Energy above the bulk and work function of sheets that contain copper

This table gives energy above the bulk and work function for 6 sheets that contain copper. Calculations done in GPAW at the PBE+D3(BJ) level.

| crystal | form | energy above the bulk (J/m²) | work function (eV) |
|---|---|---|---|
| Cu3Bi2 | 2 layers | 0.83 | 4.123 |
| Ni2CuI6 | single layer | 0.30 | 5.273 |
| Cu2Sb2Se5 | single layer | 0.47 | 4.882 |
| GaCuI4 | 2 layers | 0.27 | 4.978 |
| CuTe | 4 layers | 0.76 | 4.427 |
| Ni3CuI8 | 2 layers | 0.32 | 5.223 |

Where the energy above the bulk is higher, the work function is mostly smaller. Not all pairs follow. For Ni2CuI6, energy above the bulk is 0.30 J/m² and work function is 5.273 eV. For GaCuI4, energy above the bulk is 0.27 J/m² and work function is 4.978 eV. So the higher energy above the bulk comes with the larger work function here.